**Computed outward shift of the neighbours, defect formation energy and density of states near the Fermi level for point defects in crystals that contain molybdenum**

This memo covers 9 point defects in crystals that contain molybdenum. Their outward shift of the neighbours, defect formation energy and density of states near the Fermi level come from PBEsol calculations run in the unnamed plane-wave code and are given in the table that follows.

```
crystal     crystal structure                                                                       defect  mean outward shift of neighbours (Å)  defect formation energy (eV)  DOS within 0.4 eV of the Fermi level (states/eV per atom)
TaWMo                    I4mm                                                 Ta vacancy, cell of 26 atoms                                -0.012                         5.020                                                       0.64
VMoB4                    Pmmm                                           V-on-Mo antisite, cell of 24 atoms                                -0.031                        -1.399                                                       0.44
WMo                      Cmme                                           W-on-Mo antisite, cell of 36 atoms                                 0.002                         0.010                                                       0.54
ZrHf2MoPb2               Immm                                                 Zr vacancy, cell of 35 atoms                                -0.081                         2.538                                                       0.63
RhMo                     R-3m  Rh-on-Mo antisite, −1% biaxial strain in the (0001) plane, cell of 32 atoms                                -0.012                        -0.424                                                       0.96
Zr3WMo2N6                  R3                             W-on-Mo antisite (site 2 of 2), cell of 36 atoms                                -0.019                         0.466                                                       0.26
Ru6WMo                  P-6m2                                   Ru vacancy (site 1 of 2), cell of 23 atoms                                -0.012                         2.976                                                       0.99
TiMo2SiC4                P3m1                                    C vacancy (site 6 of 8), cell of 47 atoms                                 0.056                         0.504                                                       0.48
TiMo6                    C2/m                                  Mo vacancy (next to 8 Mo), cell of 27 atoms                                -0.024                         3.417                                                       0.76
```

The outward shift of the neighbours and the density of states near the Fermi level of these crystals do not follow each other in any clear way. The largest outward shift of the neighbours in the table belongs to the C vacancy in TiMo2SiC4, and the smallest outward shift of the neighbours belongs to the Zr vacancy in ZrHf2MoPb2. All defects here are neutral. Their energies refer to atoms exchanged with the pure elements.